Results for crystals of three elements: densities of states near the Fermi level

For 11 crystals of three elements we calculated the densities of states near the Fermi level with r2SCAN+D3(BJ) in GPAW, and the results are in the table below. We relaxed the structures with r2SCAN first and then ran the calculations on them. The mean atomic mass in the table comes straight from the formula, not from the calculations.

| crystal | structure | mean atomic mass (u) | DOS within 0.2 eV of the Fermi level (states/eV per atom) |
|---|---|---|---|
| Cu4TeSe5 | I4/m | 77.66 | 0.513 |
| MgAuSb | half-Heusler | 114.35 | 0.135 |
| CaCuSb | P6_3/mmc | 75.13 | 0.117 |
| HgCdTe2 | P4/mmm | 142.05 | 0.441 |
| ZnCuO2 | P3m1 | 40.23 | 0.656 |
| CaCuP | P6_3/mmc | 44.87 | 0.102 |
| InAgSe2 | I4_1/amd | 95.16 | 0.223 |
| In2AsP | P4/mmm | 83.88 | 0.554 |
| Ag4TeSe5 | I4/m | 95.39 | 0.502 |
| NaHgF2 | R-3m | 65.39 | 0.204 |
| Au4TeSe5 | I4/m | 131.03 | 0.406 |

For these crystals, knowing the mean atomic mass tells you little about the density of states near the Fermi level. InAgSe2 and Ag4TeSe5 are a good example that a similar mean atomic mass does not mean a similar density of states near the Fermi level: 95.16 u and 95.39 u, but 0.223 states/eV per atom and 0.502 states/eV per atom. The density of states near the Fermi level ranges from 0.102 states/eV per atom for CaCuP up to 0.656 states/eV per atom for ZnCuO2.